### Calculated density of states near the Fermi level and work function of films that contain silicon

The table lists density of states near the Fermi level and work function for 8 films that contain silicon, calculated with revPBE in GPAW 26.7.0. Prior to these calculations, all structures had been relaxed with PBE.

```
crystal            crystal structure                     film  DOS within 0.2 eV of the Fermi level (states/eV per atom)  work function (eV)
WSiGe(100)                      I4mm                    8.2 Å                                                      0.555                 4.7
AlNi4Si3(100)                      –  10 Å, Al at the surface                                                      0.480                 4.1
TiNiSi2(100)                  Pmn2_1                    7.6 Å                                                      0.459                 4.2
HfIrSi2(100)                  Pmn2_1                    6.1 Å                                                      0.533                 4.3
Si3GeSn2C4(11-20)               P3m1                    5.2 Å                                                      0.267                 4.5
VSi(010)                        Amm2                    7.5 Å                                                      0.698                 4.0
TaSiC2(11-20)                   P3m1                    9.7 Å                                                      0.305                 3.8
CoSi2(111)                         –  12 Å, Si at the surface                                                      0.533                 4.9
```

Of all entries, CoSi2(111) shows the largest work function (4.9 eV) and TaSiC2(11-20) the smallest (3.8 eV). No clear relation between work function and density of states near the Fermi level is seen in this table.